# How antimony-doped crystals differ in maximum atomic spin moment, maximum gap near the Fermi level and distance to the site's neighbours

Collected below are 11 antimony-doped crystals and their maximum atomic spin moment, maximum gap near the Fermi level and distance to the site's neighbours, each value the result of a PBE calculation in VASP.

```
crystal	crystal structure	defect	max. spin moment of an atom (μB)	max. gap near the Fermi level (eV)	mean distance to neighbours (Å)
Zr2TiSiO8	I-4m2	Sb-doped, cell of 48 atoms	0.2	2.193	1.971
Sc2Si2O7	C2/m	Sb-doped, cell of 33 atoms	0.2	1.991	1.979
SiO2	P3_221	Sb-doped, cell of 27 atoms	0.2	3.466	1.990
GeO2	C2	Sb-doped, cell of 24 atoms	0.2	1.377	1.997
TiSi2O6	C222	Sb-doped, cell of 36 atoms	0.2	1.854	2.001
Li4TiO4	Cmcm	Sb-doped, cell of 36 atoms	0.2	2.083	2.006
Zr3HfO8	Pmm2	Sb-doped, cell of 24 atoms	0.2	1.880	2.114
FeS2	Pnnm	Sb-doped, cell of 24 atoms	0.2	0.286	2.437
ZnS	P6_3mc	Sb-doped, cell of 32 atoms	0.2	1.204	2.703
Mg2SeS	P3m1	Sb-doped, cell of 36 atoms	0.3	1.500	2.770
MgZnSeS	Pmm2	Sb-doped, cell of 32 atoms	0.2	1.044	2.807
```

By and large, the larger the maximum gap near the Fermi level, the smaller the distance to the site's neighbours. Not every pair fits. With a maximum gap near the Fermi level of 1.880 eV, Sb-doped Zr3HfO8 is ahead of Sb-doped GeO2 at 1.377 eV, but its distance to the site's neighbours of 2.114 Å is larger than the 1.997 Å of Sb-doped GeO2.

Split the table in two. The 4 crystals that contain sulfur average 2.679 Å in distance to the site's neighbours, the remainder 2.008 Å. Sb-doped MgZnSeS tops the list for distance to the site's neighbours with 2.807 Å, while Sb-doped Zr2TiSiO8 comes last with 1.971 Å.